# Calculated minimum direct gap, electron affinity and ionisation energy of single layers

The table below gives the minimum direct gap, electron affinity and ionisation energy of 15 single layers, as calculated with PBE in Quantum ESPRESSO.

```
crystal,minimum direct gap (eV),electron affinity (eV),ionisation energy (eV)
Sn2Se3S,0.82,5.38,6.144
BiBr3,3.10,4.32,7.306
Ta2NiSe5,0.21,4.92,5.106
Zr2SnS6,1.12,5.94,6.656
CdHgBr4,2.17,4.91,7.079
SnSb2Te4,0.83,4.33,4.943
ZrPtSe4,0.68,4.93,5.155
PtO2,2.15,5.28,6.937
Al2SeS2,0.54,3.52,4.053
Pt2SnTe6,0.70,4.35,4.708
LiCuBr2,2.33,3.14,5.462
Y2Se3,2.50,4.56,6.654
ZrSnF6,4.93,2.05,6.973
InI3,1.93,4.57,6.433
AlP,2.63,3.05,5.352
```

Of all crystals listed, ZrSnF6 has the largest minimum direct gap, at 4.93 eV, and Ta2NiSe5 the smallest, at 0.21 eV. A tendency can be seen for the minimum direct gap to be larger where the ionisation energy is higher. An exception is seen with Zr2SnS6 and AlP: Zr2SnS6 has the higher ionisation energy (6.656 eV against 5.352 eV), yet its minimum direct gap (1.12 eV) is smaller than that of AlP (2.63 eV). Averaged over the 5 crystals that contain selenium, the minimum direct gap comes to 0.95 eV. The other crystals give a mean of 2.19 eV.